Each row of the table below is one of 9 single layers that contain sulfur. The columns give the mean nearest-neighbour distance and in-plane Young's modulus, which we calculated with PET-OMat-S in UPET 0.3.1.

| crystal | mean nearest-neighbour distance (Å) | in-plane Young's modulus (N/m) |
|---|---|---|
| NbSnS4 | 2.515 | 32.5 |
| Li3Ga2InS6 | 2.374 | 37.5 |
| ZnS | 2.248 | 43.8 |
| HfSnSeS3 | 2.584 | 57.5 |
| WSn3SeS7 | 2.512 | 60.6 |
| Al2SeS | 2.403 | 69.8 |
| Mo2Te2SeS | 2.546 | 85.5 |
| NbWSeS3 | 2.457 | 88.3 |
| WS2 | 2.420 | 129.0 |

In this set of crystals, the mean nearest-neighbour distance told us little about the in-plane Young's modulus. We saw no clear pattern between them.